**Computed volumes per atom of crystals of three elements**

The values of volumes per atom below were calculated, not measured. They cover 7 crystals of three elements and were obtained with MACE-MPA-0 in MACE 0.3.16. The formula of each crystal fixes its mean atomic mass. The calculations play no part in it.

```
crystal  structure  mean atomic mass (u)  volume per atom (Å³)
ZnRuAs2        R3m                  79.1                 22.00
FeGePb      P4/mbm                 111.9                 18.94
NbPS          Immm                  52.0                 16.29
HfMoO5          Pm                  50.6                 14.56
W4Si7Ge       Amm2                  83.7                 13.71
Sc2AlN3         Cm                  26.5                 12.38
Li3TaO4     Pmn2_1                  33.2                 11.83
```

Sorting by the mean atomic mass roughly sorts the crystals by the volume per atom as well, in the same direction. The tendency does not hold for W4Si7Ge and NbPS. W4Si7Ge has a higher mean atomic mass (83.7 u vs. 52.0 u). Its volume per atom is nonetheless smaller (13.71 Å³ vs. 16.29 Å³). The largest volume per atom belongs to ZnRuAs2. The smallest belongs to Li3TaO4.